# Films that contain tin, calculated density of states near the Fermi level and work function

Calculated density of states near the Fermi level and work function for 12 films that contain tin. Method WC, program GPAW. Structures relaxed beforehand with PBEsol.

| crystal | crystal structure | film | DOS within 0.2 eV of the Fermi level (states/eV per atom) | work function (eV) |
|---|---|---|---|---|
| CdSnSe2(110) | P4/mmm | 11.6 Å | 0.19 | 4.289 |
| CuAg2Sn(100) | Pmn2_1 | 9.2 Å | 0.25 | 4.590 |
| Al3Ga5Au5Sn2(110) | – | 11 Å, Sn at the surface | 0.36 | 4.371 |
| PtSn2(111) | – | 11 Å, Sn at the surface | 0.41 | 4.212 |
| In3AuSn(010) | Cm | 5.2 Å | 0.43 | 4.196 |
| Li2AgSn2(001) | I4_1/amd | 14.9 Å | 0.44 | 3.915 |
| In2Pt3Sn4(111) | – | 11 Å, In at the surface | 0.45 | 4.221 |
| Si2Sn9(001) | – | 9 Å, Si at the surface | 0.48 | 4.120 |
| In8Cu3Ag3Sn4(100) | – | 10 Å, Sn at the surface | 0.48 | 4.303 |
| SnPb(110) | Pmma | 11.8 Å | 0.56 | 3.791 |
| Sn9As2(001) | – | 9 Å, As at the surface | 0.63 | 4.317 |
| FeRu2Sn(110) | Heusler | 8.7 Å | 1.04 | 4.665 |

FeRu2Sn(110) has the largest work function in the table, 4.665 eV. SnPb(110) has the smallest, 3.791 eV. In this set, density of states near the Fermi level does not follow work function in any clear way. Pair CdSnSe2(110)/Sn9As2(001). Work function: 4.289 eV/4.317 eV, nearly equal. Density of states near the Fermi level: 0.19 states/eV per atom/0.63 states/eV per atom, clearly apart.